The table lists volume per atom, formation energy and density for 7 crystals that contain iridium, calculated with RPBE in GPAW.

```
crystal,structure,volume per atom (Å³),formation energy (eV/atom),density (g/cm³)
NiIrSi2,P4mm,13.2,-0.448,9.675
LaIrSi3,I4mm,18.6,-0.813,7.403
IrMo,CsCl type,15.7,0.313,15.257
CuIr,R-3m,13.7,0.105,15.460
PdIr,WC type,15.1,0.190,16.425
ScIrSi3,I4mm,16.8,-0.588,6.362
IrMo,WC type,15.1,-0.200,15.816
```

Density is highest for PdIr, at 16.425 g/cm³, and lowest for ScIrSi3, at 6.362 g/cm³. As a rule, the formation energy is higher in crystals whose density is higher. IrMo (WC type) and IrMo (CsCl type) break the pattern. Density: 15.816 g/cm³ for IrMo (WC type), 15.257 g/cm³ for IrMo (CsCl type). Formation energy: -0.200 eV/atom for IrMo (WC type), 0.313 eV/atom for IrMo (CsCl type), so the formation energy of IrMo (WC type) is lower.